## Outward shift of the neighbours, defect formation energy, maximum shift of a host atom and maximum gap near the Fermi level of point defects in crystals that contain chlorine

Using CP2K with LDA, we computed the outward shift of the neighbours, defect formation energy, maximum shift of a host atom and maximum gap near the Fermi level of 6 point defects in crystals that contain chlorine. The table gives the values.

```
crystal    crystal structure                                                                   defect  mean outward shift of neighbours (Å)  defect formation energy (eV)  max. shift of a host atom (Å)  max. gap near the Fermi level (eV)
AgCl               rock salt                                             Cl vacancy, cell of 31 atoms                                −0.718                          0.54                           0.72                               1.307
Cd2I3Cl                 R-3m                                       Cl-on-I antisite, cell of 24 atoms                                −0.039                         −0.42                           0.13                               1.835
CuBiSCl2                Cmcm                                       Bi-on-S antisite, cell of 30 atoms                                 0.331                          2.13                           0.79                               0.290
BiSCl                   Pnma                                              S vacancy, cell of 23 atoms                                −0.208                          1.61                           0.49                               1.442
K3I2Cl                  C2/m  Cl vacancy, +2.4% biaxial strain in the (11-20) plane, cell of 23 atoms                                 0.110                          4.72                           0.20                               2.553
Ti2BrN2Cl                R3m                               Ti vacancy (site 2 of 2), cell of 23 atoms                                 0.140                         10.85                           0.18                               0.878
```

There was a general trend in the table for the outward shift of the neighbours to be larger when the defect formation energy was higher. An exception to this was found in the Cl vacancy in AgCl compared with the Cl-on-I antisite in Cd2I3Cl: 0.54 eV against −0.42 eV for the defect formation energy, which is higher for the Cl vacancy in AgCl, but −0.718 Å against −0.039 Å for the outward shift of the neighbours, which is smaller for the Cl vacancy in AgCl. The Ti vacancy in Ti2BrN2Cl came out with the highest defect formation energy, 10.85 eV, while the Cl-on-I antisite in Cd2I3Cl had the lowest defect formation energy, −0.42 eV. All defects were treated as neutral. Their energies refer to atoms exchanged with the pure elements.